**Crystals that contain ruthenium compared by volume per atom, net spin moment per atom and density**

Here are 13 crystals that contain ruthenium, each with its volume per atom, net spin moment per atom and density. None of these numbers is measured. They come from r2SCAN calculations that I ran in the unnamed plane-wave code.

\begin{tabular}{lrrrr}
\hline
crystal & structure & volume per atom (Å³) & net moment per atom (μB) & density (g/cm³) \\
\hline
La2AlRuO6 & P4/mmm & 11.66 & 0.100 & 7.1 \\
Sr2TiRuO6 & P4/mmm & 12.04 & 0.201 & 5.8 \\
SrRuO3 & I4/mcm & 12.13 & 0.401 & 6.5 \\
SrRuO3 & cubic perovskite & 12.23 & 0.419 & 6.4 \\
FeCoRuGe & P3m1 & 12.49 & 1.256 & 9.6 \\
Ni2Ru2SiGe & P4mm & 12.67 & 0.539 & 9.2 \\
Sr2ZrRuO6 & P4/mmm & 13.26 & 0.212 & 5.8 \\
BaCaInRuO6 & F-43m & 13.32 & 0.300 & 6.1 \\
Ba2TaRuO6 & P4/mmm & 13.40 & 0.110 & 8.1 \\
Sr3Zr2RuO9 & P4/mmm & 13.60 & 0.144 & 5.6 \\
Ba2TlRuO6 & Fm-3m & 14.49 & 0.300 & 7.7 \\
Ba2RuPbO6 & P4/mmm & 14.76 & 0.293 & 7.6 \\
Ba2SrRuO6 & R-3 & 15.55 & 0.200 & 6.0 \\
\hline
\end{tabular}

Of all the crystals in the table, Ba2SrRuO6 has the largest volume per atom, 15.55 Å³. The smallest volume per atom, 11.66 Å³, belongs to La2AlRuO6. Here the net spin moment per atom and the volume per atom appear to go their own ways. If I separate the 5 crystals that contain barium from the others, their mean volume per atom comes to 14.30 Å³, compared with 12.51 Å³. Nearly equal net spin moments per atom need not mean similar volumes per atom. Sr2TiRuO6 has 0.201 μB and 12.04 Å³, Ba2SrRuO6 has 0.200 μB and 15.55 Å³.